# Worked example: lattice parameter a and Poisson's ratio for crystals of space group F-43m that contain sulfur

Below are 8 crystals of space group F-43m that contain sulfur. Their lattice parameter a and Poisson's ratio were computed at the PBEsol level with VASP.

| crystal | a (Å) | Poisson's ratio |
|---|---|---|
| PtTeS | 10.58 | 0.29 |
| ReTeS | 10.03 | 0.26 |
| WTeS | 10.16 | 0.40 |
| MgAl4CdS8 | 10.20 | 0.32 |
| ZnSO4 | 7.79 | 0.44 |
| HfTeS | 10.86 | 0.29 |
| Y4MgZnS8 | 10.96 | 0.33 |
| MgZnAl4S8 | 10.07 | 0.30 |

We look for a trend between the lattice parameter a and the Poisson's ratio. This table shows none. Two crystals can match in the lattice parameter a and still differ in the Poisson's ratio. For WTeS and MgZnAl4S8 the lattice parameters a are 10.16 Å and 10.07 Å. The Poisson's ratios are 0.40 and 0.30. For ZnSO4 the Poisson's ratio is 0.44, the highest value in the table. For ReTeS it is 0.26, the lowest value.